Here I have collected density and elastic constant C33 for 12 crystals of space group P3m1. All values were calculated with SevenNet-0, using SevenNet.

```json
[
  {"crystal": "AlCuIr", "density (g/cm³)": 11.62, "C33 (GPa)": 313.9},
  {"crystal": "GdLuO3", "density (g/cm³)": 9.29, "C33 (GPa)": 172.8},
  {"crystal": "TiNbCrN3", "density (g/cm³)": 6.58, "C33 (GPa)": 158.9},
  {"crystal": "La2LuY3O9", "density (g/cm³)": 6.56, "C33 (GPa)": 153.9},
  {"crystal": "AuSbTe2", "density (g/cm³)": 6.53, "C33 (GPa)": 42.3},
  {"crystal": "Cd5HgSe2S4", "density (g/cm³)": 5.25, "C33 (GPa)": 75.3},
  {"crystal": "Al2Ga4SbN5", "density (g/cm³)": 5.25, "C33 (GPa)": 109.2},
  {"crystal": "Cd8Te4SeS3", "density (g/cm³)": 5.21, "C33 (GPa)": 60.8},
  {"crystal": "Al3NiAg", "density (g/cm³)": 5.20, "C33 (GPa)": 145.1},
  {"crystal": "MnCdTe2", "density (g/cm³)": 5.12, "C33 (GPa)": 54.6},
  {"crystal": "Zn2CdHgS4", "density (g/cm³)": 5.10, "C33 (GPa)": 103.2},
  {"crystal": "Mg6TeSeS4", "density (g/cm³)": 2.62, "C33 (GPa)": 74.3}
]
```

- Of all entries, AlCuIr shows the highest density (11.62 g/cm³) and Mg6TeSeS4 the lowest (2.62 g/cm³).
- There is a tendency for elastic constant C33 and density to go up together, with some exceptions.
- The tendency does not hold for Zn2CdHgS4 and AuSbTe2. Although Zn2CdHgS4 has the higher elastic constant C33, 103.2 GPa compared with 42.3 GPa, its density of 5.10 g/cm³ is lower than the 6.53 g/cm³ of AuSbTe2.
- The same kind of departure appears for Al3NiAg and Cd5HgSe2S4. Here Al3NiAg reaches a higher elastic constant C33, 145.1 GPa as opposed to 75.3 GPa, and still its density is lower, at 5.20 g/cm³ compared with 5.25 g/cm³ for Cd5HgSe2S4.
- Averaged over the 4 crystals that contain sulfur, the density is 4.54 g/cm³. For the rest it is 7.02 g/cm³.